Ionisation energy, band gap, electron affinity and surface energy of films with (100) faces

This report covers 14 films with (100) faces. Their ionisation energy, band gap, electron affinity and surface energy were obtained from PBEsol calculations carried out with VASP 6.6.1.

| crystal | crystal structure | film | ionisation energy (eV) | band gap (eV) | electron affinity (eV) | surface energy (J/m²) |
|---|---|---|---|---|---|---|
| PdSeS(100) | Pca2_1 | 5.8 Å | 5.394 | 0.696 | 4.70 | 0.45 |
| BaAl2Te4(100) | I422 | 8.5 Å | 5.493 | 2.056 | 3.44 | 0.22 |
| MgHg2Te3(100) | I-4m2 | 4.6 Å | 5.281 | 1.478 | 3.80 | 0.20 |
| ZrHfSe4(100) | I-4m2 | 10.5 Å | 5.778 | 0.471 | 5.31 | 0.30 |
| InAlN2(100) | Pna2_1 | 11.4 Å | 5.346 | 0.991 | 4.35 | 1.78 |
| BaSeS3(100) | P2_1/m | 16.3 Å | 4.785 | 1.086 | 3.70 | 0.32 |
| CdHg4Te5(100) | I-4m2 | 4.6 Å | 5.082 | 1.341 | 3.74 | 0.17 |
| TiO2(100) | Pbcn | 9.1 Å | 7.790 | 2.417 | 5.37 | 1.32 |
| GaCu2BS4(100) | I-4 | 10.2 Å | 5.504 | 0.957 | 4.55 | 1.10 |
| LiCuS2(100) | Pnnm | 5.8 Å | 6.332 | 0.940 | 5.39 | 0.30 |
| CdO(100) | P4_2/mnm | 6.1 Å | 5.404 | 0.513 | 4.89 | 0.53 |
| V2CuO6(100) | P-1 | 10.4 Å | 6.738 | 0.425 | 6.31 | 0.42 |
| Al5As4P(100) | I-4m2 | 6.0 Å | 5.400 | 0.219 | 5.18 | 0.90 |
| Zn3TeSeS(100) | Imm2 | 6.1 Å | 5.249 | 1.470 | 3.78 | 0.41 |

In the ionisation energy column the two ends are TiO2(100) and BaSeS3(100): TiO2(100) has the highest ionisation energy with 7.790 eV, and BaSeS3(100) the lowest ionisation energy with 4.785 eV. If you compare two crystals from the table, the one with the larger electron affinity usually also has the higher ionisation energy. The tendency does not hold for MgHg2Te3(100) and BaAl2Te4(100). The electron affinity of MgHg2Te3(100) is larger, 3.80 eV compared with 3.44 eV, but its ionisation energy, 5.281 eV, is lower than that of BaAl2Te4(100), 5.493 eV. A further exception is Al5As4P(100) compared with GaCu2BS4(100): Al5As4P(100) has the larger electron affinity (5.18 eV against 4.55 eV), yet its ionisation energy is lower (5.400 eV against 5.504 eV). The electron affinity of ZrHfSe4(100) (5.31 eV) is very close to that of TiO2(100) (5.37 eV), while the ionisation energy is clearly different: 5.778 eV for ZrHfSe4(100) and 7.790 eV for TiO2(100).